Volume per atom, band gap on the k-point mesh and formation energy of crystals that contain oxygen, as calculated

For 8 crystals that contain oxygen we calculated the volume per atom, band gap on the k-point mesh and formation energy with PBE+U in VASP 6.6.1, and the table collects the results. Zero stands for any gap under 0.1 eV. Unlike the other columns, the mean atomic mass is fixed by the formula alone.

```
crystal             volume per atom (Å³)  mean atomic mass (u)  gap on the k-point mesh (eV)  formation energy (eV/atom)
Cs6Mn2O7 (P2_1/c)                   24.8                 67.96                           1.4                      -1.714
Rb6MnO4 (P6_3mc)                    23.1                 57.43                           0.8                      -1.346
Rb2EuTa2O7 (Cmcm)                   15.6                 66.40                           0.3                      -3.120
SrCr2Bi2O7 (C2)                     15.5                 60.13                           1.9                      -2.020
TiCoBi2O6 (C2/c)                    12.8                 62.08                           2.3                      -2.113
Mn3FeSiO7 (P6_3)                    11.7                 30.06                           0.0                      -2.196
CaTi4Cr3O12 (Im-3)                  10.8                 28.98                           0.8                      -3.051
GdMn4Cu3O12 (Im-3)                  10.2                 37.98                           0.0                      -1.836
```

- Of all the crystals here, Cs6Mn2O7 has the largest volume per atom, at 24.8 Å³, and GdMn4Cu3O12 has the smallest, at 10.2 Å³.
- In general, a larger volume per atom comes with a higher mean atomic mass in this table, with some exceptions.
- Not every pair fits. For Rb6MnO4 the volume per atom is 23.1 Å³ and for TiCoBi2O6 it is 12.8 Å³, so Rb6MnO4 is ahead there. Its mean atomic mass, however, is lower: 57.43 u for Rb6MnO4, 62.08 u for TiCoBi2O6.